This table covers 11 crystals of space group P4/mmm. For each crystal it gives degree of spin polarisation near the Fermi level and maximum atomic spin moment. The values come from revPBE calculations run in SIESTA. Structure relaxation was done in a separate step with PBE.

| crystal | degree of spin polarisation (%) | max. spin moment of an atom (μB) |
|---|---|---|
| Ba2MnHgS4 | 72 | 3.9 |
| MnFe3Co2 | 30 | 2.8 |
| MnCoNi6 | 67 | 3.3 |
| MnNi6Pd | 57 | 3.2 |
| MnNi6Pt | 56 | 3.3 |
| Mn2FeSnC | 20 | 1.6 |
| Fe3Co2Pd | 57 | 2.9 |
| Mn6Ni2CN | 6 | 2.7 |
| Ba2MnCrO6 | 100 | 3.0 |
| AlFeNi2 | 53 | 2.8 |
| Cr2FeSnC | 41 | 1.6 |

For Ba2MnCrO6, the degree of spin polarisation near the Fermi level is 100 %. No other crystal in the table reaches this value. At the other end, Mn6Ni2CN has the lowest degree of spin polarisation near the Fermi level, 6 %. Crystals with a higher degree of spin polarisation near the Fermi level mostly have a larger maximum atomic spin moment as well. Ba2MnCrO6 and MnNi6Pt are an example of an exception. Although the degree of spin polarisation near the Fermi level of Ba2MnCrO6 is higher, at 100 % against 56 %, its maximum atomic spin moment is smaller, at 3.0 μB against 3.3 μB. Consider the 3 crystals that contain carbon. Their degree of spin polarisation near the Fermi level averages 22 %. The remaining crystals average 62 %.